The table below lists the density of states near the Fermi level and work function of 17 films with (001) faces, all calculated with PBE in VASP.

| crystal | crystal structure | film | DOS within 0.2 eV of the Fermi level (states/eV per atom) | work function (eV) |
|---|---|---|---|---|
| AlPd(001) | – | 7 Å, Al at the surface | 0.32 | 4.4 |
| CdAg2(001) | Immm | 4.5 Å | 0.33 | 4.1 |
| Mg2Zn(001) | – | 10 Å, Mg at the surface | 0.35 | 3.8 |
| Mg2Cu3Au(001) | – | 13 Å, Mg at the surface | 0.35 | 3.6 |
| SnP(001) | rock salt | 5.6 Å | 0.35 | 4.6 |
| Zr3Ti2Si10(001) | – | 9 Å, Ti at the surface | 0.42 | 4.6 |
| CoNi3Si4(001) | P2_1/m | 7.7 Å | 0.46 | 5.1 |
| LaSe(001) | – | 9 Å, La at the surface | 0.49 | 2.4 |
| NiCu4(001) | – | 11 Å, Cu at the surface | 0.50 | 4.5 |
| AlGaSn(001) | – | 9 Å, Sn at the surface | 0.51 | 4.0 |
| NbW2Si6(001) | C2/m | 9.0 Å | 0.52 | 4.2 |
| LaTe(001) | – | 10 Å, La at the surface | 0.56 | 2.7 |
| Ni3Bi4(001) | C2/m | 16.6 Å | 0.56 | 4.1 |
| W5Mo2(001) | C2/m | 15.8 Å | 0.67 | 3.9 |
| Fe3Ni2(001) | C2/m | 11.0 Å | 0.95 | 4.6 |
| Co2Pd3(001) | – | 10 Å, Co at the surface | 1.24 | 4.3 |
| Nb(001) | bcc | 11.6 Å | 1.32 | 3.5 |

It is worth checking whether work function and density of states near the Fermi level are related. For these crystals, no clear link can be seen. The highest density of states near the Fermi level belongs to Nb(001), at 1.32 states/eV per atom. At the other end sits AlPd(001), whose density of states near the Fermi level of 0.32 states/eV per atom is the lowest in the table.